Crystals that contain silicon: bulk modulus and formation energy

The table holds bulk modulus and formation energy for 6 crystals that contain silicon. The values come from PET-OMat-S calculations run in UPET 0.3.1.

```
crystal	structure	bulk modulus (GPa)	formation energy (eV/atom)
Co2NiRuSi8	Cm	155	-0.388
Zn2SiSnN4	Pc	156	-0.414
MgSiP2	I-42d	70	-0.433
IrRu7Si6Ge2	Pm	208	-0.488
NbRu3Si2	P4/mmm	235	-0.514
Co2PtIrSi4	Pm	187	-0.606
```

Formation energy ranges from -0.606 eV/atom for Co2PtIrSi4 to -0.388 eV/atom for Co2NiRuSi8. Crystals with a higher bulk modulus mostly have a lower formation energy. The tendency fails for Co2NiRuSi8 and MgSiP2. Although Co2NiRuSi8 has the higher bulk modulus (155 GPa against 70 GPa), its formation energy is higher (-0.388 eV/atom against -0.433 eV/atom).